# Crystals that contain aluminium, calculated mean nearest-neighbour distance and transverse speed of sound

The mean nearest-neighbour distance and transverse speed of sound of 8 crystals that contain aluminium were calculated with WC, using SIESTA, and are given in the table.

```
crystal        structure  mean nearest-neighbour distance (Å)  transverse speed of sound (km/s)
Al2InF9            P-3m1                               1.8417                              3.88
Al2SbAs             P3m1                               2.5332                              2.85
Al2GaInSe6            R3                               2.5638                              2.42
Al3Ga               Cmmm                               2.8338                              2.41
AlIn2SbAs2          Imm2                               2.5683                              2.33
InAlSb2            I-42d                               2.7145                              2.24
Al2Pt       antifluorite                               2.5738                              2.22
AlAgTe2            I-42d                               2.6660                              1.70
```

The highest transverse speed of sound belongs to Al2InF9 (3.88 km/s), the lowest transverse speed of sound to AlAgTe2 (1.70 km/s). Transverse speed of sound tends to be lower where mean nearest-neighbour distance is larger. One exception: the mean nearest-neighbour distance of Al3Ga is larger than that of Al2Pt, 2.8338 Å against 2.5738 Å, yet its transverse speed of sound, 2.41 km/s, is higher than 2.22 km/s.